I ran MACE-MPA-0 calculations in MACE for 13 germanium-doped crystals that contain antimony, and the table collects the resulting change in volume per atom and substitution energy.

\begin{tabular}{lrrrr}
\hline
crystal & crystal structure & defect & change in volume (\%) & substitution energy (eV) \\
\hline
Ga3Sb2As & Pm & Ge-doped, cell of 24 atoms & 0.16 & 0.75 \\
GaSb & zinc blende & Ge-doped, cell of 32 atoms & -1.31 & 0.47 \\
Ga4SbAs2P & R3m & Ge-doped, cell of 32 atoms & -1.59 & 0.15 \\
Al4SbP3 & R3m & Ge-doped, cell of 32 atoms & 0.64 & 1.72 \\
BaCaSb4 & Pm & Ge-doped, cell of 24 atoms & -1.23 & 0.23 \\
Mo3Sb7 & Im-3m & Ge-doped, cell of 40 atoms & -0.58 & 0.13 \\
Al6SbAs5 & P3m1 & Ge-doped, cell of 48 atoms & 0.40 & 1.43 \\
AlIn3BiSb3 & R3m & Ge-doped, cell of 32 atoms & 0.69 & 0.82 \\
AlIn4Sb5 & Cm & Ge-doped, cell of 30 atoms & -0.75 & 0.85 \\
AlBSb2 & R3m & Ge-doped, cell of 28 atoms & 3.67 & -1.11 \\
Zr10Al3Sb3 & P-62m & Ge-doped, cell of 32 atoms & -0.43 & -1.01 \\
In3SbP2 & P3m1 & Ge-doped, +2\% biaxial strain in the (0001) plane, cell of 24 atoms & -1.06 & 0.27 \\
Al2SbP & R3m & Ge-doped, cell of 28 atoms & -1.44 & 0.35 \\
\hline
\end{tabular}

Comparing the substitution energy with the change in volume per atom across the table, no obvious trend shows up. The mean change in volume per atom is 0.40 % for the 7 crystals that contain aluminium and −0.94 % for all the others. Ge-doped AlBSb2 has the largest change in volume per atom, at 3.67 %, while Ge-doped Ga4SbAs2P has the smallest, at −1.59 %.

The defect energies are for neutral defects, with atoms exchanged with the pure elements.